The table summarizes MACE-MPA-0 results from MACE 0.3.16 for the distance to the site's neighbours and change in volume per atom of 12 point defects in crystals that contain iodine.

```
crystal     crystal structure                                          defect  mean distance to neighbours (Å)  change in volume (%)
LiIO3                    P6_3                      Ti-doped, cell of 30 atoms                           1.7942                −8.260
AgI               zinc blende                      Co-doped, cell of 32 atoms                           2.6193                −2.281
KIO4                   I4_1/a                       S-doped, cell of 24 atoms                           1.4953                −1.847
BaIF                   P4/nmm                       H-doped, cell of 24 atoms                           2.7541                −1.647
LiI                 NiAs type                      Se-doped, cell of 48 atoms                           2.5688                −0.749
BaI2                     Pnma                                        12.5% Se                           3.2737                −0.525
Cs2SnI6                 Fm-3m                      Te-doped, cell of 36 atoms                           2.8250                −0.496
Cu4I3Cl                 P-42m  8.33% S, −1% biaxial strain in the (001) plane                           2.1733                 0.030
BaLi4Se2I2             P4/mmm                      Bi-doped, cell of 36 atoms                           2.7224                 0.641
CuAgHgI4                 P222                      In-doped, cell of 28 atoms                           2.9088                 0.896
SrI2                     Pnma                      Te-doped, cell of 24 atoms                           3.2005                 1.154
K4I3Cl                  Pm-3m                      Te-doped, cell of 32 atoms                           3.5911                 3.490
```

Broadly, crystals with a larger change in volume per atom also tend to have a larger distance to the site's neighbours. Still, there are departures from the trend, such as Cu4I3Cl with 8.33% S and H-doped BaIF. Here Cu4I3Cl with 8.33% S has the larger change in volume per atom, at 0.030 % against −1.647 %, while its distance to the site's neighbours is smaller, at 2.1733 Å against 2.7541 Å. The 3 crystals that contain lithium have a mean change in volume per atom of −2.789 %, compared with −0.136 % for the rest. At one end of the range sits Te-doped K4I3Cl, with a change in volume per atom of 3.490 %. At the other end is Ti-doped LiIO3, with −8.260 %.